**Computed values of Young's modulus and bulk modulus for crystals that contain indium**

Listed below are 9 crystals that contain indium with their Young's modulus and bulk modulus. The values were calculated in UPET 0.3.1 at the PET-OMat-S+D3(BJ) level. The mean atomic mass was obtained from the formula of each crystal, not from the calculations.

```
crystal            mean atomic mass (u)  Young's modulus (GPa)  bulk modulus (GPa)
YScInN3 (P3m1)                    48.45                  255.4              176.32
AlInAg2Cl8 (P-1)                  53.43                   22.1               19.63
YIn5N6 (P-3m1)                    62.25                  230.9              155.73
Al2In2SbAsP2 (Pm)                 67.78                   78.2               62.22
AlInSbP (Cm)                      73.63                   76.2               58.89
Ga2In2Se3S (Cm)                   79.76                   42.3               29.44
InBi3S6 (R-3m)                    93.41                   39.0               36.15
In4SbAs2P (Amm2)                  95.23                   62.2               51.28
AlGaInSb3 (Cm)                    96.13                   60.8               47.09
```

Of the crystals in the table, YScInN3 had the highest Young's modulus, at 255.4 GPa, and AlInAg2Cl8 the lowest, at 22.1 GPa. In most cases, a higher Young's modulus went with a higher bulk modulus. Ga2In2Se3S and InBi3S6 went against this. With a Young's modulus of 42.3 GPa, Ga2In2Se3S exceeded InBi3S6, at 39.0 GPa, yet the bulk modulus of Ga2In2Se3S was 29.44 GPa and thus lower than the 36.15 GPa of InBi3S6.